Results for crystals of space group I-42d: band gap and formation energy

We computed the band gap and formation energy of 16 crystals of space group I-42d at the PBEsol level in GPAW, and the table gathers the values. The mean atomic mass is not produced by the calculations but is fixed by the formula.

\begin{tabular}{lrrr}
\hline
crystal & band gap (eV) & mean atomic mass (u) & formation energy (eV/atom) \\
\hline
SnPbAs2 & 0.000 & 118.94 & 0.120 \\
CdSnSb2 & 0.000 & 118.66 & 0.002 \\
TlAgSe2 & 0.000 & 117.55 & -0.156 \\
MgCdTe2 & 1.505 & 97.98 & -0.597 \\
CdSiSb2 & 0.199 & 96.00 & 0.081 \\
Ga2GeTe & 0.296 & 84.92 & -0.161 \\
MgCdSe2 & 1.495 & 73.66 & -0.888 \\
Ga2GeSe & 0.316 & 72.76 & -0.269 \\
InAgS2 & 0.250 & 71.70 & -0.442 \\
Ga2SiSe & 0.920 & 61.63 & -0.215 \\
CaSiAs2 & 0.671 & 54.50 & -0.558 \\
MgCdS2 & 2.097 & 50.21 & -1.033 \\
LiAlSe2 & 2.910 & 47.97 & -1.051 \\
GePbH2O4 & 3.812 & 43.23 & -1.350 \\
BaGeH2O4 & 4.324 & 34.50 & -1.895 \\
AlCuO2 & 0.000 & 30.63 & -1.866 \\
\hline
\end{tabular}

Broadly, where the formation energy is higher, the band gap is smaller. The trend does not hold for Ga2SiSe and AlCuO2. Although the formation energy of Ga2SiSe is higher (−0.215 eV/atom versus −1.866 eV/atom), its band gap (0.920 eV) is larger than that of AlCuO2 (0.000 eV). Of the crystals listed, 3 contain oxygen. Their band gap averages 2.712 eV, against 0.820 eV for the remaining ones.